Computed mean nearest-neighbour distance, effective electron mass and minimum direct gap for crystals of three elements

Using LAK in VASP 6.6.1, we calculated the mean nearest-neighbour distance, effective electron mass and minimum direct gap of 13 crystals of three elements, and the results are collected in the table below.

| crystal | mean nearest-neighbour distance (Å) | electron mass (mₑ) | minimum direct gap (eV) |
|---|---|---|---|
| CsCdCl3 (cubic perovskite) | 2.868 | 0.3 | 3.3 |
| B3AsO6 (C2) | 1.412 | 1.1 | 5.5 |
| KBeSb (P6_3/mmc) | 2.860 | 0.5 | 1.7 |
| KCdCl3 (cubic perovskite) | 2.832 | 0.3 | 3.6 |
| Sc2Si2O7 (C2/m) | 1.711 | 2.0 | 5.2 |
| ScInN2 (P3m1) | 2.141 | 0.2 | 2.0 |
| SrSnO3 (Imma) | 2.157 | 0.3 | 2.7 |
| CsMgBr3 (P6_3/mmc) | 2.906 | 0.3 | 5.1 |
| Pb2TeO5 (C2/m) | 2.022 | 0.6 | 2.3 |
| GeSnO4 (P-42_1m) | 1.937 | 0.2 | 1.9 |
| HfGeO4 (Cmmm) | 1.939 | 0.4 | 2.5 |
| BaMgTe4 (P2_1/c) | 2.970 | 0.5 | 1.6 |
| CsCaBr3 (cubic perovskite) | 3.087 | 0.3 | 5.5 |

Averaged over the 3 crystals that contain caesium, the minimum direct gap is 4.6 eV. For the others, it is 2.9 eV. In this table, the minimum direct gap does not rise or fall in any consistent way with the effective electron mass.